Here we look at 14 films that contain silicon. For each one, the surface energy, work function and density of states near the Fermi level were computed with PBEsol, using GPAW, and the results are collected in the table.

| crystal | crystal structure | film | surface energy (J/m²) | work function (eV) | DOS within 0.2 eV of the Fermi level (states/eV per atom) |
|---|---|---|---|---|---|
| Si2GeC(11-20) | P3m1 | 10.3 Å | 0.2 | 4.409 | 0.192 |
| Ni2Pd3PtSi3(010) | Amm2 | 21.2 Å | 2.1 | 4.790 | 0.270 |
| PdSi(001) | P2_13 | 7.2 Å | 0.8 | 4.657 | 0.328 |
| PdPtSi2(100) | Pmn2_1 | 7.1 Å | 1.7 | 4.873 | 0.380 |
| NbGaSi2(001) | P2_1 | 10.0 Å | 1.0 | 4.414 | 0.407 |
| HfTiSiC(100) | Pmn2_1 | 7.6 Å | 2.0 | 3.293 | 0.442 |
| Co2PtSi6(001) | Immm | 11.4 Å | 2.0 | 4.965 | 0.458 |
| HfTiSi2Ge2(100) | C2 | 8.7 Å | 1.7 | 4.169 | 0.483 |
| CoRuSi2Sb2(11-20) | R3m | 4.2 Å | 0.8 | 4.647 | 0.544 |
| ZrCuSi2(100) | P4/nmm | 7.3 Å | 2.1 | 4.390 | 0.573 |
| WMoSi2(10-10) | P-3m1 | 10.7 Å | 2.3 | 4.652 | 0.586 |
| NbPdSi(001) | Pnma | 3.7 Å | 2.4 | 4.280 | 0.733 |
| HfNi2Si2(100) | I4/mmm | 5.6 Å | 2.5 | 4.671 | 0.751 |
| CoRuSi2(100) | P2_1 | 4.6 Å | 2.8 | 4.677 | 0.951 |

For density of states near the Fermi level, the table runs from 0.192 states/eV per atom for Si2GeC(11-20) up to 0.951 states/eV per atom for CoRuSi2(100). A crystal with a higher surface energy will, more often than not, also have a higher density of states near the Fermi level. Ni2Pd3PtSi3(010) and CoRuSi2Sb2(11-20) run against this tendency. Ni2Pd3PtSi3(010) has the higher surface energy of the two (2.1 J/m² and 0.8 J/m²), while its density of states near the Fermi level is lower (0.270 states/eV per atom and 0.544 states/eV per atom).